### Calculated formation energy and net spin moment per atom of crystals of four elements

For 9 crystals of four elements, we calculated the formation energy and net spin moment per atom with PBEsol, using the unnamed plane-wave code, and the results are collected in the table below. No calculation is needed for the mean atomic mass, which follows from the formula of each crystal.

| crystal | formation energy (eV/atom) | net moment per atom (μB) | mean atomic mass (u) |
|---|---|---|---|
| Mn3In2Re3C2 (P-4m2) | 0.1904 | 0.636 | 98 |
| FeGe2Te2Se (P1) | 0.0413 | 0.562 | 89 |
| Al3CoCuPt (P4mm) | −0.5939 | 0.081 | 66 |
| CaZn5CdFe5 (P3m1) | 0.1063 | 0.892 | 63 |
| NbVAs2Cl2 (P2/m) | −0.6418 | 0.000 | 61 |
| Hf2TiRuO8 (C222) | −2.6843 | 0.167 | 53 |
| Y2TiCoO6 (Fm-3m) | −2.6762 | 0.084 | 38 |
| KErZnH6 (P3m1) | −0.2088 | 0.302 | 31 |
| TiMnFeO5 (Amm2) | −2.0375 | 0.000 | 30 |

The net spin moment per atom and the formation energy largely move together, so a larger net spin moment per atom mostly comes with a higher formation energy. Compare Hf2TiRuO8 with NbVAs2Cl2. The net spin moment per atom is larger for Hf2TiRuO8 (0.167 μB against 0.000 μB), but the formation energy of Hf2TiRuO8 is lower (−2.6843 eV/atom against −0.6418 eV/atom).